For 9 crystals of space group P-43m that contain arsenic we computed the formation energy, volume per atom and density at the MACE-MPA-0 level in MACE. The results are given in the following table.

| crystal | formation energy (eV/atom) | volume per atom (Å³) | density (g/cm³) |
|---|---|---|---|
| AlB3As4 | 0.08 | 15.973 | 4.67 |
| Al3BAs4 | −0.24 | 20.923 | 3.88 |
| Al3InAs4 | −0.41 | 24.757 | 4.15 |
| Ga4Sb3As | −0.19 | 28.285 | 5.28 |
| Al4SbAs3 | −0.38 | 24.729 | 3.81 |
| Al4Sb3As | −0.22 | 28.103 | 4.05 |
| Nb2Cd3As4 | 0.00 | 24.754 | 6.13 |
| In4Sb3As | −0.14 | 34.514 | 5.41 |
| Li4Mg4AsP3 | −0.76 | 18.422 | 2.20 |

As a rule of thumb for this table, the higher the formation energy, the higher the density, although the trend is not strict. One exception is AlB3As4 compared with In4Sb3As: AlB3As4 has the higher formation energy of the two (0.08 eV/atom against −0.14 eV/atom), yet its density is lower (4.67 g/cm³ against 5.41 g/cm³). Al3BAs4 is another exception: its formation energy is higher than that of Al3InAs4 (−0.24 eV/atom against −0.41 eV/atom), yet its density is lower (3.88 g/cm³ against 4.15 g/cm³).